### Data for nitrogen vacancies: defect formation energy, maximum shift of a host atom and outward shift of the neighbours

Listed here are the defect formation energy, maximum shift of a host atom and outward shift of the neighbours of 7 nitrogen vacancies, each value calculated with PBEsol in VASP.

| crystal | crystal structure | defect | defect formation energy (eV) | max. shift of a host atom (Å) | mean outward shift of neighbours (Å) |
|---|---|---|---|---|---|
| GaInN2 | P3m1 | N vacancy (next to 3 Ga and 1 In), cell of 35 atoms | 2.6 | 0.347 | 0.0 |
| Sc3AlN4 | Pm-3m | N vacancy (next to 6 Sc), cell of 31 atoms | 4.0 | 0.057 | 0.1 |
| NaTaN2 | R-3m | N vacancy, cell of 27 atoms | 3.1 | 0.170 | 0.2 |
| Si2GeSn3N8 | Imm2 | N vacancy (next to 1 Ge, 1 Si and 2 Sn), cell of 27 atoms | 1.8 | 0.258 | 0.0 |
| InAlN2 | Cm | N vacancy (site 1 of 6), cell of 35 atoms | 2.2 | 0.625 | 0.0 |
| Ga3AlN4 | Pm | N vacancy (site 1 of 4), cell of 31 atoms | 4.9 | 0.115 | 0.0 |
| AlGa5N6 | P31m | N vacancy (site 1 of 3), cell of 35 atoms | 4.0 | 0.074 | -0.1 |

Crystals with a larger maximum shift of a host atom mostly have a lower defect formation energy. One deviation concerns the N vacancy in Ga3AlN4 and the N vacancy in Sc3AlN4: with 0.115 Å against 0.057 Å, the N vacancy in Ga3AlN4 has the larger maximum shift of a host atom, yet its defect formation energy, 4.9 eV, is higher than the 4.0 eV of the N vacancy in Sc3AlN4. The maximum shift of a host atom of the N vacancy in InAlN2, 0.625 Å, is the largest in the table, and that of the N vacancy in Sc3AlN4, 0.057 Å, is the smallest. The defects carry no charge, and each energy assumes that atoms are exchanged with the pure elements.